We calculated the ionisation energy and electron affinity of 6 films that contain chlorine with PBE in VASP and list the results below. Geometries come from a separate, earlier relaxation with LDA.

| crystal | crystal structure | film | ionisation energy (eV) | electron affinity (eV) |
|---|---|---|---|---|
| Cs2TiIBrCl4(100) | I4mm | 14.8 Å | 6.06 | 4.77 |
| Cs2GeCl6(111) | Fm-3m | 11.4 Å | 6.50 | 4.17 |
| Li2LuCl5(100) | I4/m | 12.1 Å | 7.24 | 3.82 |
| Cs2TeCl6(111) | Fm-3m | 17.4 Å | 5.92 | 3.45 |
| NaTiAsCl(11-20) | R3m | 7.0 Å | 3.17 | 3.12 |
| RbGaClF3(100) | – | 7 Å, Cl at the surface | 8.01 | 2.79 |

The electron affinity and the ionisation energy show no clear relation in this table. The 3 crystals that contain caesium have a mean electron affinity of 4.13 eV, the others one of 3.24 eV. Among these crystals, the electron affinity is largest for Cs2TiIBrCl4(100) (4.77 eV) and smallest for RbGaClF3(100) (2.79 eV).